# Density of states near the Fermi level and work function of films that contain hafnium

For 7 films that contain hafnium, the table gives density of states near the Fermi level and work function as calculated with PBE in VASP.

| crystal | crystal structure | film | DOS within 0.2 eV of the Fermi level (states/eV per atom) | work function (eV) |
|---|---|---|---|---|
| HfTaC2(110) | P4/mmm | 9.1 Å | 0.22 | 3.429 |
| HfMoN2(11-20) | P-6m2 | 5.5 Å | 0.25 | 3.520 |
| Hf5Ta2Nb3C10(11-20) | – | 8 Å, Ta at the surface | 0.30 | 3.705 |
| HfWTe8(110) | P422 | 9.3 Å | 0.46 | 3.968 |
| ZrHf2NbSi4(010) | – | 11 Å, Nb at the surface | 0.67 | 4.268 |
| HfWMoSi2Ge(100) | – | 8 Å, Hf at the surface | 0.68 | 3.166 |
| ScHfCo2(110) | Heusler | 4.4 Å | 0.95 | 3.671 |

In this table the density of states near the Fermi level and the work function show no clear relation. Looking at the density of states near the Fermi level alone, the range runs from 0.22 states/eV per atom for HfTaC2(110) to 0.95 states/eV per atom for ScHfCo2(110). The density of states near the Fermi level hardly separates ZrHf2NbSi4(010) (0.67 states/eV per atom) from HfWMoSi2Ge(100) (0.68 states/eV per atom). Their work function, however, does: 4.268 eV for ZrHf2NbSi4(010) and 3.166 eV for HfWMoSi2Ge(100).